## Crystals with the rock-salt structure: minimum direct gap and lattice parameter a

This table lists the minimum direct gap and lattice parameter a of 7 crystals with the rock-salt structure. The values were calculated with PBEsol+SOC in VASP. The calculations did not produce the mean atomic mass. It was worked out from the formula.

```json
[
  {"crystal": "KF", "minimum direct gap (eV)": 6.117, "a (Å)": 5.308, "mean atomic mass (u)": 29},
  {"crystal": "NaCl", "minimum direct gap (eV)": 4.961, "a (Å)": 5.604, "mean atomic mass (u)": 29},
  {"crystal": "SnSe", "minimum direct gap (eV)": 0.202, "a (Å)": 5.946, "mean atomic mass (u)": 99},
  {"crystal": "RbF", "minimum direct gap (eV)": 5.715, "a (Å)": 5.602, "mean atomic mass (u)": 52},
  {"crystal": "SnTe", "minimum direct gap (eV)": 0.235, "a (Å)": 6.290, "mean atomic mass (u)": 123},
  {"crystal": "LiCl", "minimum direct gap (eV)": 6.296, "a (Å)": 5.069, "mean atomic mass (u)": 21},
  {"crystal": "PbSe", "minimum direct gap (eV)": 0.218, "a (Å)": 6.084, "mean atomic mass (u)": 143}
]
```

In most cases, a higher mean atomic mass goes with a larger lattice parameter a. Comparing RbF and NaCl shows an exception. The mean atomic mass is higher for RbF (52 u) than for NaCl (29 u). The lattice parameter a, however, is smaller for RbF (5.602 Å) than for NaCl (5.604 Å).